## Electron affinity, band gap and ionisation energy for a set of films that contain arsenic

Calculations with PBE+D3 in SIESTA provided the electron affinity, band gap and ionisation energy of the 8 films that contain arsenic in the table. The structures used in these calculations had previously been relaxed with PBE.

| crystal | crystal structure | film | electron affinity (eV) | band gap (eV) | ionisation energy (eV) |
|---|---|---|---|---|---|
| Al5As4P(11-20) | R3m | 6.0 Å | 5.0 | 0.32 | 5.3 |
| AlInAs2(11-20) | R3m | 6.3 Å | 4.6 | 0.53 | 5.1 |
| Al2AsP(11-20) | R3m | 11.9 Å | 4.2 | 1.12 | 5.4 |
| Al4BiSbAs2(11-20) | R3m | 10.7 Å | 4.1 | 0.38 | 4.5 |
| Mg2As2O7(110) | C2/m | 15.5 Å | 4.1 | 3.14 | 7.2 |
| Al2In3SbAs4(11-20) | R3m | 4.3 Å | 3.5 | 1.70 | 5.2 |
| AlIn4As4P(11-20) | R3m | 4.3 Å | 3.4 | 1.82 | 5.2 |
| AlGaInAs3(010) | Cm | 4.2 Å | 3.4 | 1.86 | 5.3 |

- The band gap ranges from 0.32 eV for Al5As4P(11-20) to 3.14 eV for Mg2As2O7(110).
- A larger electron affinity is mostly accompanied by a smaller band gap in this table.
- One deviation concerns Mg2As2O7(110) and AlIn4As4P(11-20): with 4.1 eV against 3.4 eV, Mg2As2O7(110) has the larger electron affinity, yet its band gap, 3.14 eV, is larger than the 1.82 eV of AlIn4As4P(11-20).